**Table of minimum direct gaps for a set of crystals that contain carbon**

For 16 crystals that contain carbon, the minimum direct gaps have been calculated with PBEsol, using GPAW. The results are collected in the table below. The structures used here were relaxed beforehand with r2SCAN. The mean atomic mass listed in the table is not a result of the calculations but follows directly from the chemical formula.

```
crystal,structure,mean atomic mass (u),minimum direct gap (eV)
Ba2Na2CS,P-6m2,60.79,0.368
K2PtC2,P-3m1,59.46,0.967
PbP2H5CI3,Amm2,55.57,1.228
Hf3Si5C8,P-4,48.25,0.407
CsCSN,Pnma,47.75,4.339
Cd2HgC3N6,C2/m,45.46,1.447
Al3Ga5C6,Pm,35.83,1.024
MnCO3,R-3c,22.99,2.187
CaC2,I4/mmm,21.37,2.327
MgAl2C2,P-3m1,20.46,2.917
SiC,P3m1,20.05,3.006
SiC,wurtzite,20.05,3.922
CaCN2,R-3m,20.03,4.296
Si3CO8,Fmm2,18.69,6.277
NaCO2,P2_1/c,16.75,3.364
SiC5,P3m1,14.69,3.328
```

A higher mean atomic mass is, for the most part, accompanied by a smaller minimum direct gap. One departure from the trend concerns CsCSN and MgAl2C2. With a mean atomic mass of 47.75 u, CsCSN lies above MgAl2C2 at 20.46 u, but its minimum direct gap, 4.339 eV, is larger than that of MgAl2C2, 2.917 eV. The values of minimum direct gap are bounded by those of Si3CO8 and Ba2Na2CS, at 6.277 eV and 0.368 eV respectively.